# Bulk modulus and shear modulus of crystals of space group P3m1: calculated values

The table lists the bulk modulus and shear modulus of 8 crystals of space group P3m1, calculated with PET-OMat-S in UPET. Mean atomic mass is derived from the formula, not from the calculations.

```
crystal      bulk modulus (GPa)  shear modulus (GPa)  mean atomic mass (u)
AlIn7Sb5As3                41.6                19.71                   104
MgCd2AsP                   54.3                13.69                    71
Ta3Si3Ge5C                 85.8                16.95                    84
In2CoNi2                  107.2                25.62                    81
Y2AlInN4                  117.1                33.76                    47
NiCu2Ir                   191.2                76.78                    95
HfTa2SiC2                 205.6                59.93                    99
TiNbRuN3                  248.5                84.83                    47
```

Sorting by shear modulus shows a tendency: a higher shear modulus is usually paired with a higher bulk modulus. The tendency does not hold for AlIn7Sb5As3 and MgCd2AsP. Although AlIn7Sb5As3 has the higher shear modulus, 19.71 GPa against 13.69 GPa, its bulk modulus of 41.6 GPa is lower than the 54.3 GPa of MgCd2AsP.